## Lattice parameter a and density across crystals of space group I-42m

For 15 crystals of space group I-42m, we calculated the lattice parameter a and density. The calculations used SevenNet-0+D3(BJ) and were carried out in SevenNet. The mean atomic mass is not a computed result. It follows directly from each formula.

| crystal | a (Å) | density (g/cm³) | mean atomic mass (u) |
|---|---|---|---|
| GaAl3N4 | 4.407 | 4.012 | 25.8 |
| Zr2HfTiO8 | 5.051 | 6.724 | 44.7 |
| ZrHf2SnO8 | 5.090 | 8.432 | 57.9 |
| Zr3HfO8 | 5.108 | 7.065 | 48.3 |
| LaYAl2O6 | 5.271 | 5.964 | 37.8 |
| Li3PS4 | 5.548 | 2.018 | 22.5 |
| ZnCu2GeSe4 | 5.581 | 5.578 | 72.6 |
| ZnGa2SiAs4 | 5.643 | 4.968 | 66.6 |
| ZnAl2SiAs4 | 5.649 | 4.171 | 55.9 |
| BaCaHf2O6 | 5.737 | 7.633 | 63.0 |
| Li3PSe4 | 5.904 | 3.459 | 46.0 |
| Zr2HfTiS8 | 6.141 | 4.688 | 55.4 |
| Zr2HfTiSe8 | 6.438 | 6.346 | 86.7 |
| Zr3HfSe8 | 6.503 | 6.491 | 90.3 |
| ZrHf2SnSe8 | 6.508 | 7.094 | 99.9 |

Look down the table, and a pattern appears. A larger lattice parameter a generally goes with a higher mean atomic mass. Zr2HfTiS8 and ZnCu2GeSe4 break the pattern. The lattice parameter a of Zr2HfTiS8, 6.141 Å, is larger than the 5.581 Å of ZnCu2GeSe4. Even so, its mean atomic mass is lower: 55.4 u against 72.6 u. In Zr2HfTiO8 5.051 Å, Zr2HfTiS8 6.141 Å, Zr2HfTiSe8 6.438 Å, a single element moves down its group. The lattice parameter a climbs steadily along the way.